Crystals that contain hafnium compared by mean nearest-neighbour distance and density

Using UPET at the PET-OMAD-S+D3(BJ) level, we computed the mean nearest-neighbour distance and density of 14 crystals that contain hafnium. The table collects these results. The column with the mean atomic mass comes straight from the formula, not from the calculations.

| crystal | mean atomic mass (u) | mean nearest-neighbour distance (Å) | density (g/cm³) |
|---|---|---|---|
| HfSiO4 (Cmmm) | 45.10 | 1.84 | 7.50 |
| Ba2HfTiO6 (P4/mmm) | 59.70 | 2.15 | 7.50 |
| BaCaHfTiO6 (I-4) | 49.98 | 2.09 | 6.68 |
| HfTi3O8 (P2) | 37.51 | 1.88 | 5.98 |
| ZrHfGe2O8 (Pmmm) | 45.25 | 1.95 | 6.84 |
| Hf5GeN8 (Pm) | 76.94 | 1.99 | 8.64 |
| HfSn3O8 (Cmmm) | 55.22 | 2.06 | 7.59 |
| HfSiO4 (I4_1md) | 45.10 | 1.80 | 7.50 |
| Hf3TiO8 (I-42m) | 59.28 | 1.96 | 9.37 |
| BaSrHf2O6 (P4/mmm) | 67.79 | 2.21 | 8.16 |
| HfSi2O6 (C222) | 36.74 | 1.65 | 3.64 |
| ZrHf2TiO8 (Pmm2) | 52.01 | 1.99 | 8.25 |
| NaSrHfBiO6 (F-43m) | 59.41 | 2.20 | 7.25 |
| HfSnCl8 (P2) | 58.08 | 2.37 | 3.80 |

In most cases, the crystal with the higher mean atomic mass also has the larger mean nearest-neighbour distance. Hf5GeN8 and HfSnCl8 go against this. The mean atomic mass is higher for Hf5GeN8 (76.94 u) than for HfSnCl8 (58.08 u), whereas the mean nearest-neighbour distance of Hf5GeN8, 1.99 Å, is smaller than that of HfSnCl8, 2.37 Å. Of the crystals in the table, HfSnCl8 has the largest mean nearest-neighbour distance, 2.37 Å, and HfSi2O6 has the smallest, 1.65 Å.